**Crystals of space group Pm-3m and their mean nearest-neighbour distance and elastic constant C12**

PBEsol calculations performed in GPAW 26.7.0 provide the mean nearest-neighbour distance and elastic constant C12 of the 11 crystals of space group Pm-3m collected here.

```
crystal,mean nearest-neighbour distance (Å),C12 (GPa)
LuB6,1.81,39.9
ZnCo3C,2.00,126.0
Ti3TaC4,2.17,126.6
Hf3TaC4,2.28,110.7
Zr3TaC4,2.30,114.4
Sc3InC,2.44,42.7
Y3InN,2.57,44.6
Ca3PbO,2.60,29.6
Ge4SeS3,2.70,7.6
Zn3PbTe4,2.94,35.3
Ca3SbCl3,2.94,10.6
```

A higher elastic constant C12 is, for most entries, accompanied by a smaller mean nearest-neighbour distance. One exception concerns Zr3TaC4 and LuB6. The elastic constant C12 is higher for Zr3TaC4 (114.4 GPa) than for LuB6 (39.9 GPa), whereas the mean nearest-neighbour distance is larger for Zr3TaC4 (2.30 Å) than for LuB6 (1.81 Å). With 126.6 GPa, Ti3TaC4 has the highest elastic constant C12 of all entries, whereas the elastic constant C12 of Ge4SeS3, 7.6 GPa, is the lowest.